Calculated volume per atom and formation energy for crystals of space group P4/nmm

The table lists the volume per atom and formation energy of 7 crystals of space group P4/nmm, calculated with PBE in VASP. The mean atomic mass is not a result of the calculations. It follows directly from the formula.

| crystal | mean atomic mass (u) | volume per atom (Å³) | formation energy (eV/atom) |
|---|---|---|---|
| Ag2HBr | 74.16 | 19.77 | -0.004 |
| ErNi10Si2 | 62.34 | 11.88 | -0.446 |
| SnPbSe2 | 120.96 | 28.96 | -0.497 |
| ZrSiTe | 82.30 | 23.11 | -0.813 |
| TmCoP2 | 72.45 | 15.74 | -1.015 |
| LaCuSO | 62.63 | 17.07 | -2.066 |
| Mg3SiO5 | 20.11 | 10.72 | -2.763 |

On the whole, the volume per atom is larger where the mean atomic mass is higher. Against this tendency, TmCoP2 has a higher mean atomic mass than LaCuSO (72.45 u against 62.63 u) and still a smaller volume per atom (15.74 Å³ against 17.07 Å³). For the volume per atom, the extremes are SnPbSe2 at 28.96 Å³ and Mg3SiO5 at 10.72 Å³.